### Crystals of space group P3m1: volume per atom and density

Using UPET 0.3.1 with PET-OMAD-S, we calculated the volume per atom and density of 14 crystals of space group P3m1. The results are tabulated here.

```
crystal,volume per atom (Å³),density (g/cm³)
Ga3AlN4,11.2,5.4
B2SbN,11.7,5.6
ZrZnN2,12.0,6.4
AlAgS2,17.9,4.6
AlBAs2,18.1,4.3
Si3Ge4C,18.8,4.3
Au3PdSn,19.1,14.2
AlGa2AsP2,21.0,4.0
Al8Sb3As4N,23.3,4.0
Ga2InAs3,24.6,5.4
AlSbP2,25.2,3.5
Ga3Sb2As,26.6,5.5
AlGa3Sb4,28.7,5.2
Cd4Te3Se,32.7,5.8
```

Across these crystals, volume per atom does not follow density in any evident way. The density of a crystal is its mean atomic mass over its volume per atom. For mass in u and volume in Å³, a factor of 1.6605 converts the result to g/cm³.